Calculated shear modulus and density of states near the Fermi level of crystals of space group P2/m

We calculated the shear modulus and density of states near the Fermi level of 11 crystals of space group P2/m with PBE+D3(BJ), using the unnamed plane-wave code, and the results are collected in the following table.

| crystal | shear modulus (GPa) | DOS within 0.2 eV of the Fermi level (states/eV per atom) |
|---|---|---|
| In4Te3S3 | 17.7 | 0.194 |
| NbSbS4 | 29.0 | 0.197 |
| ZrHfTe2Se2 | 24.1 | 0.210 |
| ZrSnSe4 | 17.1 | 0.236 |
| HfTaSe4 | 32.7 | 0.344 |
| TaSnS4 | 26.1 | 0.407 |
| TaSnSe4 | 22.5 | 0.420 |
| VPtS4 | 32.0 | 0.422 |
| NbSnS4 | 26.3 | 0.442 |
| TiSnTe4 | 15.7 | 0.520 |
| PtReS4 | 40.1 | 0.529 |

Of all entries, PtReS4 shows the highest shear modulus, 40.1 GPa, and TiSnTe4 the lowest, 15.7 GPa. No clear relation between the density of states near the Fermi level and the shear modulus is apparent in these data.